The table lists band gap and net spin moment per atom for 10 crystals that contain lithium, calculated with r2SCAN in the unnamed plane-wave code. Geometries come from a prior relaxation with PBEsol. The mean atomic mass column comes from the formula alone.

| crystal | band gap (eV) | mean atomic mass (u) | net moment per atom (μB) |
|---|---|---|---|
| LiMg6CrO8 (P4/mmm) | 1.1 | 20.80 | 0.19 |
| LiMn2O3 (C2/c) | 0.0 | 27.47 | 1.50 |
| LiMn2FeO6 (R3) | 1.6 | 26.87 | 0.10 |
| LiMnPd2 (Heusler) | 0.0 | 68.68 | 1.15 |
| Li12Mn4SO11 (Amm2) | 0.3 | 18.25 | 0.57 |
| LiCuO2 (R-3m) | 1.1 | 25.62 | 0.00 |
| Li2Co3Ni3C2 (P-4m2) | 0.0 | 39.08 | 0.53 |
| Li2FeCoO4 (I-4m2) | 0.0 | 24.08 | 0.60 |
| LiCu2F5 (Cmcm) | 0.6 | 28.63 | 0.25 |
| LiV2O5 (Pmmn) | 0.4 | 23.60 | 0.12 |

The net spin moment per atom ranges from 0.00 μB for LiCuO2 to 1.50 μB for LiMn2O3. A larger band gap tends to go with a smaller net spin moment per atom, with some exceptions. Compared with LiV2O5, LiMg6CrO8 has the larger band gap (1.1 eV against 0.4 eV), yet its net spin moment per atom of 0.19 μB is larger than the 0.12 μB of LiV2O5. For the 4 crystals that contain manganese, the net spin moment per atom averages 0.83 μB. The remaining crystals average 0.28 μB.